Table of densities of states near the Fermi level for crystals that contain niobium

The table lists densities of states near the Fermi level for 6 crystals that contain niobium, calculated at the RPBE level with PySCF 2.15.1. Before these calculations, all structures had been relaxed with PBEsol. The mean atomic mass needs no calculation of the crystal and is derived from the formula alone.

| crystal | structure | mean atomic mass (u) | DOS within 0.2 eV of the Fermi level (states/eV per atom) |
|---|---|---|---|
| TaNb | CsCl type | 137 | 1.4 |
| Hf3Nb2 | P3m1 | 144 | 1.3 |
| Nb3C2 | P6_3/mmc | 61 | 0.7 |
| TaNbMo2 | Cmm2 | 116 | 0.6 |
| NbTeO | Pmn2_1 | 79 | 0.6 |
| HfNbSn2O6 | P4/mmm | 60 | 0.3 |

Among these crystals, the highest density of states near the Fermi level belongs to TaNb and the lowest density of states near the Fermi level to HfNbSn2O6. A higher density of states near the Fermi level generally goes with a higher mean atomic mass across these crystals. The tendency does not hold for Nb3C2 and TaNbMo2. With a higher density of states near the Fermi level (0.7 states/eV per atom against 0.6 states/eV per atom), Nb3C2 still has a lower mean atomic mass (61 u against 116 u).